Table of maximum atomic spin moment and band gap for crystals of space group Cm

Below are maximum atomic spin moment and band gap of 8 crystals of space group Cm. We calculated them with GPAW at the WC level. All calculations start from structures relaxed with PBEsol.

| crystal | max. spin moment of an atom (μB) | band gap (eV) |
|---|---|---|
| MnCdS2 | 4.169 | 0.348 |
| MgMnTe2 | 4.028 | 1.146 |
| MnCdTe2 | 4.016 | 0.915 |
| MnCdSeS | 4.000 | 0.793 |
| MnHgTe2 | 3.989 | 0.336 |
| MnZnTe2 | 3.955 | 0.781 |
| HfCrCN | 1.948 | 0.000 |
| TiCrCN | 1.664 | 0.000 |

Crystals with a larger band gap mostly have a larger maximum atomic spin moment as well. MnCdTe2 breaks the pattern when set beside MnCdS2. Its band gap is larger (0.915 eV against 0.348 eV). Its maximum atomic spin moment, however, is smaller (4.016 μB against 4.169 μB). 4 crystals in the table contain tellurium. Their mean maximum atomic spin moment is 3.997 μB, compared with 2.945 μB for the remaining ones.